This table lists the density of states near the Fermi level and density of 10 crystals that contain tantalum. All values were calculated with WC in SIESTA.

```
crystal    structure  DOS within 0.2 eV of the Fermi level (states/eV per atom)  density (g/cm³)
TaW2N3         P-6m2                                                       0.45            15.79
TaC        rock salt                                                       0.31            14.50
HfTa2C3        P-3m1                                                       0.27            13.99
TaCuRhRu        P4mm                                                       0.44            13.22
HfTiTaN3        P3m1                                                       0.38            11.84
TaCo6Mo       P4/mmm                                                       0.96            11.48
TaSi       rock salt                                                       0.58            10.39
Zr2TaN3        P-3m1                                                       0.36             9.80
K2TaNbSe6     P4/mmm                                                       0.44             5.25
Ta2S5         I4/mmm                                                       0.43             3.70
```

TaCo6Mo has the highest density of states near the Fermi level in the table, at 0.96 states/eV per atom. The lowest density of states near the Fermi level belongs to HfTa2C3, at 0.27 states/eV per atom. Knowing the density of states near the Fermi level of a crystal in this table tells you little about its density.